**Lattice parameter c, density and mean nearest-neighbour distance for a set of crystals of space group P6/mmm that contain boron**

The lattice parameter c, density and mean nearest-neighbour distance of 7 crystals of space group P6/mmm that contain boron were calculated with LDA in Quantum ESPRESSO 7.5, and the results are collected in the following table.

| crystal | c (Å) | density (g/cm³) | mean nearest-neighbour distance (Å) |
|---|---|---|---|
| TiB2 | 3.16 | 4.70 | 1.93 |
| HfTi3B8 | 3.24 | 6.59 | 1.94 |
| TaB2 | 3.27 | 12.64 | 1.98 |
| NbB2 | 3.28 | 7.09 | 1.99 |
| Hf3TiB8 | 3.38 | 10.02 | 1.99 |
| HfB2 | 3.43 | 11.59 | 2.02 |
| ZrB2 | 3.49 | 6.31 | 2.04 |

The largest lattice parameter c in the table belongs to ZrB2 (3.49 Å), the smallest lattice parameter c to TiB2 (3.16 Å). A larger mean nearest-neighbour distance is, for most entries, accompanied by a larger lattice parameter c. Down the group, the lattice parameter c does not change monotonically: TiB2 3.16 Å, ZrB2 3.49 Å, HfB2 3.43 Å. For the crystals that contain titanium, 3 in number, the lattice parameter c averages 3.26 Å. The others average 3.37 Å.